**Table of maximum atomic spin moment and gap between filled and empty levels for point defects in crystals that contain indium**

This table collects calculated maximum atomic spin moment and gap between filled and empty levels for 8 point defects in crystals that contain indium. All values come from PBE0 calculations carried out in VASP 6.6.1. The calculations start from structures relaxed beforehand with PBE.

```
crystal    crystal structure                                                            defect  max. spin moment of an atom (μB)  gap between filled and empty levels (eV)
InCuO2              P6_3/mmc                                      In vacancy, cell of 31 atoms                             0.303                                     0.000
AlGaInP3                  Cm  Al-on-P antisite (next to 2 Al, 1 Ga and 1 In), cell of 36 atoms                             0.172                                     1.286
In2SbP                  P3m1         P-on-In antisite (next to 1 P and 3 Sb), cell of 36 atoms                             0.102                                     0.420
In2O3                   R-3c                                      In vacancy, cell of 29 atoms                             0.567                                     0.000
ScZnInO4                Imma                                        Mn-doped, cell of 28 atoms                             3.801                                     2.849
AlInO3              P6_3/mmc                                  F interstitial, cell of 31 atoms                             0.539                                     1.196
Ga3In2P5                  Cm                                                          11.1% Pb                             0.079                                     0.751
Al4GaInN6               P3m1                                        Hg-doped, cell of 36 atoms                             0.294                                     0.000
```

The gap between filled and empty levels and the maximum atomic spin moment show no clear relation in this table.